### Density of states near the Fermi level and surface energy for a set of films with (111) faces

Here are the density of states near the Fermi level and surface energy for 18 films with (111) faces. All values were calculated with PBEsol, using GPAW.

```
crystal        crystal structure    film  DOS within 0.2 eV of the Fermi level (states/eV per atom)  surface energy (J/m²)
Cs2IrCl6(111)              Fm-3m  11.7 Å                                                      0.770                   0.08
Ga2Au(111)          antifluorite  14.0 Å                                                      0.380                   0.80
LaIn3(111)            Cu3Au type  10.9 Å                                                      0.541                   0.83
Ag(111)                      fcc  21.1 Å                                                      0.286                   1.03
YGa3(111)             Cu3Au type   9.7 Å                                                      0.386                   1.08
HfAl3(111)            Cu3Au type  16.4 Å                                                      0.390                   1.16
Cu3Au(111)            Cu3Au type   6.4 Å                                                      0.503                   1.42
Cu(111)                      fcc  10.3 Å                                                      0.316                   1.62
CoSi2(111)              fluorite   6.2 Å                                                      0.556                   1.64
Pd(111)                      fcc  20.1 Å                                                      2.173                   1.67
FePd3(111)            Cu3Au type   4.4 Å                                                      1.017                   1.74
Pt(111)                      fcc  13.6 Å                                                      1.884                   1.80
TiPt3(111)            Cu3Au type  11.3 Å                                                      0.441                   2.01
Co(111)                      fcc  16.0 Å                                                      1.008                   2.48
Ta3Cu(111)            Cu3Au type   9.3 Å                                                      1.244                   2.53
TaRu3(111)            Cu3Au type   8.9 Å                                                      1.036                   2.63
Ru(111)                      fcc  10.9 Å                                                      1.236                   2.77
NbCo3(111)            Cu3Au type  10.3 Å                                                      1.424                   3.00
```

On the whole, the surface energy tends to be higher where the density of states near the Fermi level is higher. Compare Cs2IrCl6(111) and Cu(111): the density of states near the Fermi level is higher for Cs2IrCl6(111) (0.770 states/eV per atom, against 0.316 states/eV per atom), but the surface energy is lower (0.08 J/m², against 1.62 J/m²). Pd(111) and TaRu3(111) go against the tendency as well: Pd(111) has the higher density of states near the Fermi level (2.173 states/eV per atom against 1.036 states/eV per atom), yet its surface energy of 1.67 J/m² is lower than the 2.63 J/m² of TaRu3(111). The surface energy ranges from 0.08 J/m² for Cs2IrCl6(111) to 3.00 J/m² for NbCo3(111). The 3 crystals that contain cobalt have a mean surface energy of 2.37 J/m², the others one of 1.54 J/m².